Films that contain palladium: density of states near the Fermi level and work function

This table covers 7 films that contain palladium. It shows the density of states near the Fermi level and work function of each. The values were computed with vdW-DF-cx, using SIESTA. A separate relaxation with PBE gave the crystal structures.

| crystal | crystal structure | film | DOS within 0.2 eV of the Fermi level (states/eV per atom) | work function (eV) |
|---|---|---|---|---|
| In3Ag2Au3Pd4(010) | Imm2 | 18.9 Å | 0.4 | 4.327 |
| PdPtSi2(010) | Pmc2_1 | 12.1 Å | 0.5 | 4.776 |
| PdPtSiGe(010) | Pmc2_1 | 6.2 Å | 0.5 | 4.749 |
| Sr4PdPb(100) | Pmn2_1 | 10.7 Å | 0.6 | 1.346 |
| Pd4S(100) | P-42_1c | 10.4 Å | 0.8 | 4.757 |
| NiPd(100) | Pmmn | 9.4 Å | 1.8 | 4.440 |
| Ni2Pd(11-20) | P-3m1 | 5.3 Å | 2.0 | 4.442 |

The density of states near the Fermi level ranges from 0.4 states/eV per atom to 2.0 states/eV per atom. The low end is In3Ag2Au3Pd4(010). The high end is Ni2Pd(11-20). There is no clear trend of the density of states near the Fermi level with the work function in this table.